# Crystals that contain bismuth compared by formation energy, Young's modulus and longitudinal speed of sound

Below are 11 crystals that contain bismuth. Their formation energy, Young's modulus and longitudinal speed of sound were calculated using r2SCAN as implemented in the unnamed code.

```
crystal             structure  formation energy (eV/atom)  Young's modulus (GPa)  longitudinal speed of sound (km/s)
KBiO2                    R-3m                       −1.37                  103.7                               4.426
AlBiO3       cubic perovskite                       −2.19                  323.6                               6.572
Ca6SiBiN2               Fm-3m                       −0.98                  112.3                               5.767
Al2GaBiAs2               P3m1                       −0.30                   89.0                               4.559
InBi                     Pmmn                        0.00                   40.9                               2.738
NaBiO3                    R3c                       −1.23                  159.4                               5.229
Al2InBiAs2               P3m1                       −0.28                   66.0                               4.086
AlInBi2                  Amm2                        0.11                   58.0                               2.969
La4Pt4BiSb3             P-43m                       −1.26                   80.3                               3.623
Ba3Na3BiP2                P-6                       −0.95                   49.5                               3.631
BiSb7                     R3m                        0.00                   52.1                               2.999
```

The formation energy generally runs against the Young's modulus: where one is higher, the other is usually lower. One exception is Ca6SiBiN2, whose Young's modulus of 112.3 GPa is higher than the 80.3 GPa of La4Pt4BiSb3, whilst its formation energy, −0.98 eV/atom, is higher than −1.26 eV/atom.

Likewise, NaBiO3 has a higher Young's modulus than KBiO2 (159.4 GPa and 103.7 GPa respectively), although the formation energy of NaBiO3, −1.23 eV/atom, is higher than that of KBiO2, −1.37 eV/atom. Averaged over the 3 crystals that contain oxygen, the formation energy is −1.60 eV/atom. For the others it is −0.46 eV/atom.